**Change in volume per atom and substitution energy, computed for point defects in crystals that contain selenium**

VASP 6.6.1 calculations with PBE+D3(BJ) supplied the change in volume per atom and substitution energy of the 16 point defects in crystals that contain selenium tabulated below.

| crystal | crystal structure | defect | change in volume (%) | substitution energy (eV) |
|---|---|---|---|---|
| HfSeS | P2/m | Nb-doped, −3% biaxial strain in the (100) plane, cell of 24 atoms | -0.41 | 1.897 |
| ZrHfSe2S2 | P3m1 | As-doped, cell of 24 atoms | -0.91 | 2.629 |
| Zr2HfSeS5 | P3m1 | Br-doped, cell of 36 atoms | -0.05 | -0.524 |
| Hf4Te3Se3S2 | P3m1 | Nb-doped, cell of 36 atoms | -1.32 | 1.628 |
| Pt3Se4S2 | C2/m | P-doped, cell of 27 atoms | -0.82 | 0.214 |
| MoSeS | P-6m2 | Al-doped, cell of 24 atoms | 0.84 | 2.829 |
| Pt2TeSe2S | Pm | Sb-doped, cell of 24 atoms | -0.41 | -0.089 |
| WMoSe2S2 | P-6m2 | Ga-doped, cell of 24 atoms | 1.73 | 4.159 |
| Ga4Se3S | P3m1 | N-doped, cell of 32 atoms | -3.20 | 2.462 |
| PtSe2 | CdI2 type | P-doped, cell of 27 atoms | -1.15 | 0.228 |
| Al8Se7S | P3m1 | Cl-doped, cell of 64 atoms | -0.22 | 0.494 |
| AuSe | C2/m | Cl-doped, cell of 36 atoms | 0.24 | 0.260 |
| Ga4Te2SeS | P3m1 | P-doped, cell of 32 atoms | -1.21 | 1.316 |
| ZrSnSe4 | P2/m | Sb-doped, cell of 24 atoms | 0.82 | 1.204 |
| TaMoSe2S2 | P-6m2 | Re-doped, cell of 24 atoms | -1.47 | 0.791 |
| W2Mo2Se7S | P3m1 | Nb-doped, cell of 36 atoms | 0.25 | -0.797 |

Of the crystals listed, Ga-doped WMoSe2S2 has the highest substitution energy, 4.159 eV, and Nb-doped W2Mo2Se7S the lowest, -0.797 eV. No clear relation between substitution energy and change in volume per atom appears in this table. Among the 3 crystals that contain platinum, the substitution energy averages 0.118 eV. The remaining crystals average 1.411 eV. For these energies, the defects are taken as neutral and atoms are exchanged with the pure elements.